r2SCAN calculations performed in VASP provide the maximum gap near the Fermi level and maximum shift of a host atom of the 7 hydrogen interstitials in crystals that contain oxygen collected here.

```
crystal	crystal structure	defect	max. gap near the Fermi level (eV)	max. shift of a host atom (Å)
Ti2SnPb3O9	P4mm	H interstitial, cell of 31 atoms	0.3	0.122
MgZn5O6	P3m1	H interstitial, cell of 37 atoms	1.2	0.708
In2CdO4	spinel	H interstitial, cell of 29 atoms	1.3	0.378
MgZn2O3	I-4m2	H interstitial, cell of 31 atoms	1.8	0.624
SnO2	I-42d	H interstitial, cell of 25 atoms	2.7	0.207
NaReO4	I4_1/a	H interstitial, cell of 25 atoms	2.7	0.275
MgO	zinc blende	H interstitial, cell of 33 atoms	4.1	0.276
```

Within this set, the maximum gap near the Fermi level gives no useful indication of the maximum shift of a host atom. No crystal in the table exceeds the maximum shift of a host atom of the H interstitial in MgZn5O6 (0.708 Å), and none falls below that of the H interstitial in Ti2SnPb3O9 (0.122 Å). The 3 crystals that contain magnesium have a mean maximum shift of a host atom of 0.536 Å, compared with 0.245 Å for the others.